Point defects in crystals that contain tellurium: maximum gap near the Fermi level and change in volume per atom

The table below lists 8 point defects in crystals that contain tellurium with their maximum gap near the Fermi level and change in volume per atom. All values were calculated with PBE in VASP 6.6.1.

```
crystal,crystal structure,defect,max. gap near the Fermi level (eV),change in volume (%)
Zn6Te5S,Cm,"Ga-doped, cell of 36 atoms",0.41,1.1
Zn4TeS3,P-43m,"I-doped, cell of 32 atoms",1.06,1.2
Zn5Te3Se2,I-4m2,"As-doped, cell of 30 atoms",0.87,-1.6
MgTe,wurtzite,"Bi-doped, −0.5% biaxial strain in the (0001) plane, cell of 36 atoms",1.67,0.8
Cd2TeSe,Cm,11.1% Sb,0.31,0.9
HgCdTe2,P-4m2,"Bi-doped, cell of 32 atoms",0.36,2.2
Pb2TeSe,Pm,"Au-doped, cell of 24 atoms",0.27,-1.9
ZnCdTe2,P-4m2,"25% In, −2% biaxial strain in the (001) plane",0.34,3.6
```

The largest change in volume per atom in the table belongs to ZnCdTe2 with 25% In (3.6 %). The smallest change in volume per atom belongs to Au-doped Pb2TeSe (-1.9 %). We do not see any clear link between change in volume per atom and maximum gap near the Fermi level for these crystals. The 3 crystals that contain selenium have a mean change in volume per atom of -0.9 %. For the others the mean is 1.8 %.